## Calculated values: densities of states near the Fermi level of crystals that contain germanium

The table below lists the densities of states near the Fermi level of 13 crystals that contain germanium, calculated with PBE in CP2K 2026.2. Structural relaxation preceded the calculations and was carried out with LDA. The mean atomic mass is not a calculated result but follows directly from the chemical formula.

| crystal | DOS within 0.2 eV of the Fermi level (states/eV per atom) | mean atomic mass (u) |
|---|---|---|
| Nb3Co3Si2Ge (P-6) | 0.9 | 64.92 |
| Ta3Co3Si2Ge (P-6) | 0.8 | 94.27 |
| Ti3Co3Si2Ge (P-6) | 0.7 | 49.91 |
| Hf3Co3Si2Ge (P-6) | 0.6 | 93.45 |
| GeSn (NiAs type) | 0.5 | 95.67 |
| CoNiSiGe (Pmc2_1) | 0.4 | 54.59 |
| Ni2SiGe (P2_1) | 0.3 | 54.53 |
| PtGe (Pnma) | 0.2 | 133.86 |
| PdPt3Si3Ge (Pm) | 0.2 | 106.07 |
| WSiGe (Cmmm) | 0.2 | 94.85 |
| MoSiGe (I4mm) | 0.1 | 65.55 |
| Si2GeSn (Pmma) | 0.1 | 61.88 |
| Si2GeSn (P3m1) | 0.0 | 61.88 |

Among these crystals, Nb3Co3Si2Ge shows the highest density of states near the Fermi level (0.9 states/eV per atom), while Si2GeSn (P3m1) shows the lowest (0.0 states/eV per atom). The density of states near the Fermi level and the mean atomic mass of these crystals show no evident connection. The 5 crystals that contain cobalt have a mean density of states near the Fermi level of 0.7 states/eV per atom, compared with 0.2 states/eV per atom for the rest.